Table of minimum direct gap, effective electron mass and volume per atom for crystals that contain gallium

This table summarises the minimum direct gap, effective electron mass and volume per atom of 6 crystals that contain gallium. Each value comes from a PBE+D3 calculation run in CP2K.

| crystal | minimum direct gap (eV) | electron mass (mₑ) | volume per atom (Å³) |
|---|---|---|---|
| AlGaIn2S6 (R3) | 1.02 | 0.098 | 20.05 |
| Ga2BP3 (P3m1) | 0.89 | 0.259 | 17.55 |
| LaGaO3 (Imma) | 3.30 | 0.391 | 12.12 |
| GaAl3N4 (Cm) | 3.58 | 0.311 | 10.77 |
| GaInO3 (Cm) | 1.06 | 0.162 | 12.45 |
| Al6GaN7 (R3m) | 3.28 | 0.380 | 10.67 |

There is a broad tendency for a larger volume per atom to go with a smaller effective electron mass. The tendency does not hold for Ga2BP3 and GaInO3. The volume per atom is 17.55 Å³ for Ga2BP3 and 12.45 Å³ for GaInO3, while the effective electron mass is 0.259 mₑ and 0.162 mₑ respectively, so the effective electron mass of Ga2BP3 is larger. Of the crystals listed, AlGaIn2S6 has the largest volume per atom (20.05 Å³) and Al6GaN7 the smallest (10.67 Å³).